We consider 7 crystals that contain silicon. Their maximum zone-centre phonon frequency without LO shift, minimum optical phonon frequency and mean nearest-neighbour distance were computed in ABINIT at the PBE level and are listed below. One column differs in kind. The mean atomic mass follows from the formula and is not a calculated result.

| crystal | structure | max. phonon at Γ, no LO shift (cm⁻¹) | min. optical phonon at Γ (cm⁻¹) | mean nearest-neighbour distance (Å) | mean atomic mass (u) |
|---|---|---|---|---|---|
| SiSn | P-6m2 | 425 | 45.6 | 2.505 | 73 |
| SiGe | P-6m2 | 451 | 70.4 | 2.399 | 50 |
| BaSi2 | P4_132 | 346 | 53.4 | 2.768 | 64 |
| Rb2SiF6 | Fm-3m | 689 | 53.6 | 2.020 | 35 |
| SiCO4 | Cmmm | 996 | −770.9 | 1.615 | 17 |
| SiGe | Pmma | 467 | 99.1 | 2.406 | 50 |
| WSi2 | P6_222 | 409 | 150.7 | 2.579 | 80 |

Of all entries, BaSi2 has the largest mean nearest-neighbour distance (2.768 Å). At the other end stands SiCO4, with 1.615 Å. An inverse trend is visible. Crystals with a larger mean nearest-neighbour distance mostly show a lower maximum zone-centre phonon frequency without LO shift. Compare SiGe (Pmma) and SiGe (P-6m2). The mean nearest-neighbour distance of SiGe (Pmma) is larger, at 2.406 Å against 2.399 Å. Yet its maximum zone-centre phonon frequency without LO shift is higher: 467 cm⁻¹ against 451 cm⁻¹. Negative values in this phonon table should be read as imaginary frequencies. Where such a frequency appears, the structure is not stable in the form given.